I calculated the substitution energy, density of states near the Fermi level and change in volume per atom of 11 germanium-doped crystals that contain antimony with r2SCAN in the unnamed plane-wave code, and the table below lists the results.

| crystal | crystal structure | defect | substitution energy (eV) | DOS within 0.4 eV of the Fermi level (states/eV per atom) | change in volume (%) |
|---|---|---|---|---|---|
| Cu2Sb | P4/nmm | Ge-doped, cell of 24 atoms | 0.30 | 0.287 | −1.90 |
| La5Sb3 | P6_3/mcm | Ge-doped, cell of 32 atoms | 1.07 | 0.950 | −0.63 |
| ScPd6Sb | P4/mmm | Ge-doped, cell of 32 atoms | 0.25 | 0.398 | −1.04 |
| Nb3Sb | Pm-3n | Ge-doped, cell of 32 atoms | 0.19 | 0.761 | −0.87 |
| AlGaInBSb4 | Cm | Ge-doped, cell of 32 atoms | 0.93 | 0.117 | 0.50 |
| Al4SbP3 | R3m | Ge-doped, cell of 32 atoms | 2.10 | 0.086 | 0.26 |
| AuSnSb | P2_13 | Ge-doped, cell of 24 atoms | 0.49 | 0.381 | −1.19 |
| Ti2SbP | P6_3/mmc | Ge-doped, cell of 32 atoms | 0.48 | 0.493 | −1.09 |
| Ti2CuSb3 | P-4m2 | Ge-doped, cell of 24 atoms | 0.55 | 0.653 | −0.86 |
| NiSb | NiAs type | Ge-doped, cell of 32 atoms | 0.18 | 0.472 | −1.29 |
| Ga2SbAs | R3m | Ge-doped, cell of 28 atoms | 0.97 | 0.127 | −0.22 |

Where the change in volume per atom is larger, the substitution energy is usually higher too. The rule is not strict. I note Ge-doped Nb3Sb as an exception. Against Ge-doped AuSnSb, it has the larger change in volume per atom (−0.87 % against −1.19 %), while its substitution energy is lower (0.19 eV against 0.49 eV). The substitution energy of Ge-doped Al4SbP3, 2.10 eV, is the highest substitution energy here, while that of Ge-doped NiSb, 0.18 eV, is the lowest substitution energy. Defect energies are for neutral defects, with atoms exchanged with the pure elements.